### Crystals of space group Cmcm: minimum direct gaps

This table contains calculated values of the minimum direct gaps for 13 crystals of space group Cmcm. The calculations were made with LAK in VASP. Structures relaxed beforehand with PBE were used. Values of the mean atomic mass derive from the formula rather than from the calculations.

```json
[
  {"crystal": "LiBF4", "mean atomic mass (u)": 16, "minimum direct gap (eV)": 8.8},
  {"crystal": "NaBF4", "mean atomic mass (u)": 18, "minimum direct gap (eV)": 8.5},
  {"crystal": "MgHf2O5", "mean atomic mass (u)": 58, "minimum direct gap (eV)": 5.4},
  {"crystal": "MgZr2O5", "mean atomic mass (u)": 36, "minimum direct gap (eV)": 5.1},
  {"crystal": "MgTi2O5", "mean atomic mass (u)": 25, "minimum direct gap (eV)": 3.4},
  {"crystal": "MgSn2O5", "mean atomic mass (u)": 43, "minimum direct gap (eV)": 2.6},
  {"crystal": "CuBF4", "mean atomic mass (u)": 25, "minimum direct gap (eV)": 2.4},
  {"crystal": "CsInCl2", "mean atomic mass (u)": 80, "minimum direct gap (eV)": 2.0},
  {"crystal": "CsAu2Br3", "mean atomic mass (u)": 128, "minimum direct gap (eV)": 1.9},
  {"crystal": "KZrAuS3", "mean atomic mass (u)": 71, "minimum direct gap (eV)": 1.0},
  {"crystal": "KZrCuS3", "mean atomic mass (u)": 48, "minimum direct gap (eV)": 0.9},
  {"crystal": "ZrCuAgS3", "mean atomic mass (u)": 60, "minimum direct gap (eV)": 0.9},
  {"crystal": "Ge", "mean atomic mass (u)": 73, "minimum direct gap (eV)": 0.7}
]
```

LiBF4 has the largest minimum direct gap of the table, 8.8 eV, and Ge the smallest, 0.7 eV. Crystals with a higher mean atomic mass tend to have a smaller minimum direct gap. An exception is MgHf2O5: its mean atomic mass is higher than that of CuBF4 (58 u against 25 u), yet its minimum direct gap is larger (5.4 eV against 2.4 eV). CsInCl2 is also an exception. Although a higher mean atomic mass is recorded for CsInCl2 than for KZrCuS3 (80 u vs. 48 u), a larger minimum direct gap is obtained for it (2.0 eV vs. 0.9 eV). For MgTi2O5 3.4 eV, MgZr2O5 5.1 eV, MgHf2O5 5.4 eV, differing only in one element taken down a group, each step raises the minimum direct gap.